# Crystals of space group Fm-3m that contain oxygen: calculated density, effective electron mass and mean nearest-neighbour distance

I ran LAK calculations in VASP for 13 crystals of space group Fm-3m that contain oxygen, and the table gives the density, effective electron mass and mean nearest-neighbour distance that came out of them. Unlike the other columns, the mean atomic mass follows from the formula alone.

```
crystal    mean atomic mass (u)  density (g/cm³)  electron mass (mₑ)  mean nearest-neighbour distance (Å)
MgGe2TeO6                 39.32              5.4                0.36                               2.0896
Ba2MgTeO6                 52.26              6.3                0.37                               2.1572
Ba2TiPbO6                 62.57              7.1                0.35                               2.2076
Cs2TaNbO6                 63.57              7.4                0.47                               2.2469
Sr2TiPbO6                 52.63              6.3                0.37                               2.1674
Sr2MgTeO6                 42.31              5.6                0.39                               2.1115
La2ScAlO6                 44.58              6.0                0.62                               2.0853
ZrTiGe2O6                 38.03              4.8                0.31                               2.1419
Ca2TiPbO6                 43.12              5.4                0.37                               2.1452
La2ScGaO6                 48.85              6.3                0.65                               2.1389
Ba2ZrTiO6                 50.97              6.0                0.72                               2.2036
Sr2SnPbO6                 59.71              6.8                0.13                               2.2295
Ba2TaAlO6                 57.86              7.4                1.00                               2.1660
```

I find the largest mean nearest-neighbour distance for Cs2TaNbO6, 2.2469 Å, and the smallest for La2ScAlO6, 2.0853 Å. As a tendency, the mean atomic mass and the mean nearest-neighbour distance rise together in this table. The tendency does not hold for La2ScAlO6 and ZrTiGe2O6. The mean atomic mass of La2ScAlO6 is 44.58 u and that of ZrTiGe2O6 is 38.03 u, but the mean nearest-neighbour distance of La2ScAlO6, 2.0853 Å, is smaller than the 2.1419 Å of ZrTiGe2O6. For Ca2TiPbO6 2.1452 Å, Sr2TiPbO6 2.1674 Å, Ba2TiPbO6 2.2076 Å, where one element is replaced by the next heavier member of its group, the mean nearest-neighbour distance goes up every time.